For this table we took 13 crystals of four elements and ran PBEsol+U calculations in VASP to get their effective electron mass and band gap. Before any of this, the crystal structures had been relaxed with PBE. The mean atomic mass in the table was not a calculated result. It followed directly from the formula.

| crystal | electron mass (mₑ) | mean atomic mass (u) | band gap (eV) |
|---|---|---|---|
| YTiTa2O8 (C2) | 1.47 | 52.2 | 1.54 |
| BaHf2PbO6 (Amm2) | 0.98 | 79.8 | 3.52 |
| Sc2AlGaO6 (R3) | 0.59 | 28.3 | 4.45 |
| LaGa2BiO6 (R32) | 0.40 | 58.3 | 2.31 |
| TiSnPb2O6 (R3m) | 0.39 | 67.7 | 2.56 |
| Lu2AlGaO6 (R3) | 0.36 | 54.3 | 4.05 |
| ZrHfGe2O8 (Pm) | 0.36 | 45.2 | 1.74 |
| Mg2HfTiO6 (P4/mmm) | 0.27 | 37.1 | 0.53 |
| BaSn2PbO6 (Amm2) | 0.21 | 67.8 | 0.63 |
| Zn5CdSeS5 (P3m1) | 0.15 | 56.5 | 1.29 |
| Zn3Be2Te3Se2 (R3m) | 0.13 | 75.5 | 0.89 |
| Mg2Zn3Te3Se2 (R3m) | 0.12 | 78.5 | 0.73 |
| Zn3Cd4Te6Se (R3m) | 0.06 | 106.5 | 0.42 |

Looking down the effective electron mass column, YTiTa2O8 came out on top with 1.47 mₑ, while Zn3Cd4Te6Se was at the other end with 0.06 mₑ. Crystals whose effective electron mass was larger usually had a band gap that was larger as well, with some exceptions.

One exception was YTiTa2O8 against Lu2AlGaO6. YTiTa2O8 had the larger effective electron mass (1.47 mₑ against 0.36 mₑ), yet its band gap was smaller, 1.54 eV against 4.05 eV. Among the 4 crystals that contain selenium, the average effective electron mass was 0.11 mₑ, against 0.56 mₑ among all the others.